Calculated electron affinity and band gap of films with (10-10) faces

The table below lists the electron affinity and band gap of 14 films with (10-10) faces, as I calculated them with PBE in VASP.

| crystal | crystal structure | film | electron affinity (eV) | band gap (eV) |
|---|---|---|---|---|
| InN(10-10) | wurtzite | 12.4 Å | 4.910 | 0.231 |
| InSb(10-10) | wurtzite | 12.1 Å | 4.076 | 0.478 |
| GaCuO2(10-10) | P6_3/mmc | 13.1 Å | 4.534 | 0.569 |
| NaSrP(10-10) | P-62m | 20.0 Å | 2.066 | 0.613 |
| ZnO(10-10) | wurtzite | 14.2 Å | 4.986 | 0.829 |
| HgTe(10-10) | P3_221 | 11.0 Å | 4.229 | 0.875 |
| BP(10-10) | wurtzite | 5.5 Å | 4.514 | 0.940 |
| SiSn(10-10) | wurtzite | 7.4 Å, H-capped | 3.637 | 1.002 |
| Si(10-10) | P6_3/mmc | 6.7 Å, H-capped | 3.646 | 1.076 |
| RbMnBr3(10-10) | P6_3/mmc | 6.6 Å | 3.424 | 1.319 |
| MgO(10-10) | wurtzite | 8.6 Å | 2.645 | 2.777 |
| CsCdBr3(10-10) | P6_3/mmc | 20.5 Å | 2.857 | 2.990 |
| BN(10-10) | wurtzite | 8.8 Å | 2.586 | 3.749 |
| Cs2BrCl(10-10) | R-3m | 5.9 Å | 1.446 | 3.908 |

The electron affinity ranges from 1.446 eV for Cs2BrCl(10-10) to 4.986 eV for ZnO(10-10). The electron affinity and the band gap tend to move in opposite directions, with some exceptions. The tendency does not hold for Si(10-10) and NaSrP(10-10). The electron affinity of Si(10-10) is larger (3.646 eV against 2.066 eV), but its band gap (1.076 eV) is larger than that of NaSrP(10-10) (0.613 eV).